# Net spin moment per atom and mean nearest-neighbour distance calculated for films that contain nickel

All values of net spin moment per atom and mean nearest-neighbour distance in this table come from PBE calculations performed with the unnamed plane-wave code on 13 films that contain nickel.

| crystal | crystal structure | film | net moment per atom (μB) | mean nearest-neighbour distance (Å) |
|---|---|---|---|---|
| Mn2Fe3Ni5(101) | – | 10 Å, Mn at the surface | 1.842 | 2.479 |
| FeNi(110) | P4/mmm | 5.2 Å | 1.770 | 2.482 |
| CoNi2Pd(010) | C2/m | 7.8 Å | 0.926 | 2.435 |
| Cr2NiTe4(001) | C2/m | 17.9 Å | 0.821 | 2.642 |
| Co2Ni3Cu2(11-20) | R3m | 5.0 Å | 0.801 | 2.404 |
| Ni3Pt2(001) | C2/m | 4.2 Å | 0.679 | 2.509 |
| Ni3Ir(11-20) | R-3m | 7.8 Å | 0.601 | 2.437 |
| Ni2Pd(11-20) | P-3m1 | 6.6 Å | 0.591 | 2.442 |
| NiPd(10-11) | R-3m | 4.6 Å | 0.529 | 2.489 |
| Ni2CuPt(100) | – | 9 Å, Cu at the surface | 0.415 | 2.520 |
| La2NiSnO6(010) | P2_1/c | 11.6 Å | 0.200 | 2.118 |
| Ni2Cu3(10-11) | R-3m | 6.5 Å | 0.162 | 2.452 |
| La2NiS4(100) | I4/mmm | 4.7 Å | 0.068 | 2.505 |

Within this set, the net spin moment per atom does not follow the mean nearest-neighbour distance in any obvious way. Across the table, the mean nearest-neighbour distance ranges from 2.118 Å for La2NiSnO6(010) to 2.642 Å for Cr2NiTe4(001).